For this table we calculated the distance to the site's neighbours and change in volume per atom of 9 point defects in crystals that contain antimony, using PBE+D3(BJ) as implemented in the unnamed code.

| crystal | crystal structure | defect | mean distance to neighbours (Å) | change in volume (%) |
|---|---|---|---|---|
| AgSbI4 | P3m1 | Bi-doped, cell of 24 atoms | 3.16 | 0.653 |
| SbAs7 | Pm | Ge-doped, cell of 32 atoms | 2.57 | 0.086 |
| SbI3 | R-3 | Ge-doped, −0.5% biaxial strain in the (0001) plane, cell of 32 atoms | 2.91 | -0.674 |
| BiSb3Te6 | P1 | Cl-doped, cell of 30 atoms | 3.18 | -0.498 |
| Sb4P3Cl3 | Pm | 8.33% S | 2.50 | -0.648 |
| Sb4Te3Se3 | C2/m | 16.7% Cl | 2.93 | 1.698 |
| InSb3Te6 | R3m | I-doped, cell of 40 atoms | 3.17 | 1.103 |
| Sb2TeSeS | P2/m | 25% Hg | 2.98 | -2.472 |
| ZnSiSb2 | R3m | Ag-doped, cell of 28 atoms | 2.64 | 0.614 |

The change in volume per atom spans from -2.472 % for Sb2TeSeS with 25% Hg up to 1.698 % for Sb4Te3Se3 with 16.7% Cl. If you compare change in volume per atom with distance to the site's neighbours row by row, no consistent trend shows up.